### Results for crystals of four elements, net spin moments per atom

Below are the net spin moments per atom for 8 crystals of four elements, calculated with PBE as implemented in GPAW 26.7.0. The geometries used here come from an earlier relaxation with PBEsol. The mean atomic mass is included for reference and follows from the formula, not from any calculation.

```
crystal     structure  mean atomic mass (u)  net moment per atom (μB)
MnBe3Au3Hg         R3                 109.2                       0.0
TiVMn2B2         Fmm2                  38.4                       0.1
Al4CdCuO8       F-43m                  29.4                       0.1
BaHfTi2O6         R32                  50.8                       0.2
Na4IrRuO6          C2                  40.1                       0.2
KCrSb2S7           C2                  50.8                       0.3
NaTlNiF4         I4mm                  51.7                       0.3
TiVCo6N2        Fm-3m                  48.0                       0.7
```

Comparing the net spin moment per atom with the mean atomic mass row by row, no consistent pattern shows up. The net spin moment per atom spans from 0.0 μB for MnBe3Au3Hg up to 0.7 μB for TiVCo6N2.